Calculated minimum optical phonon frequency and density of crystals of two elements

Below, 7 crystals of two elements are listed together with their minimum optical phonon frequency and density, which were obtained from r2SCAN+rVV10 calculations in VASP.

```
crystal  structure  min. optical phonon at Γ (cm⁻¹)  density (g/cm³)
CuSe        P4/nmm                            111.5              6.3
HfS2     CdI2 type                            158.8              6.0
InAs      wurtzite                             39.6              5.6
P2Se3         R-3m                           -106.3              4.7
GeC       P6_3/mmc                             51.8              4.3
GeS            R3m                            142.8              4.3
AlP       wurtzite                            109.4              2.4
```

- Of all entries, CuSe has the highest density, at 6.3 g/cm³, while AlP has the lowest, at 2.4 g/cm³.
- The density does not follow the minimum optical phonon frequency in any clear way here.
- The minimum optical phonon frequency of CuSe, 111.5 cm⁻¹, is close to that of AlP, 109.4 cm⁻¹. The density, however, is 6.3 g/cm³ for CuSe and 2.4 g/cm³ for AlP.

Imaginary phonon frequencies are reported as negative values in the table below. Any structure for which such a value is found is not stable in the given form.